The table lists the mean nearest-neighbour distance and work function of 9 films with (0001) faces, calculated with PBEsol in GPAW 26.7.0.

| crystal | crystal structure | film | mean nearest-neighbour distance (Å) | work function (eV) |
|---|---|---|---|---|
| MgTl2(0001) | – | 7 Å, Tl at the surface | 2.9604 | 3.73 |
| Ge(0001) | hcp | 7.5 Å | 2.9088 | 4.37 |
| In2Ag(0001) | – | 7 Å, In at the surface | 2.8521 | 3.76 |
| Al(0001) | P6_3/mmc | 4.7 Å | 2.8367 | 4.20 |
| Cu2Sn3(0001) | – | 13 Å, Sn at the surface | 2.6270 | 4.19 |
| Ru(0001) | hcp | 10.6 Å | 2.5845 | 5.07 |
| TaSi2(0001) | – | 9 Å, Si at the surface | 2.5813 | 4.26 |
| WMoSi4(0001) | – | 9 Å, Mo at the surface | 2.4837 | 4.27 |
| Co(0001) | – | 8 Å, Co at the surface | 2.3977 | 5.13 |

Of the crystals in the table, Co(0001) has the largest work function (5.13 eV) and MgTl2(0001) the smallest work function (3.73 eV). The mean nearest-neighbour distance tends to decrease as the work function increases: crystals whose work function is larger mostly have a smaller mean nearest-neighbour distance. Compared with Cu2Sn3(0001), Ge(0001) has a larger work function (4.37 eV against 4.19 eV) and nevertheless a larger mean nearest-neighbour distance (2.9088 Å against 2.6270 Å).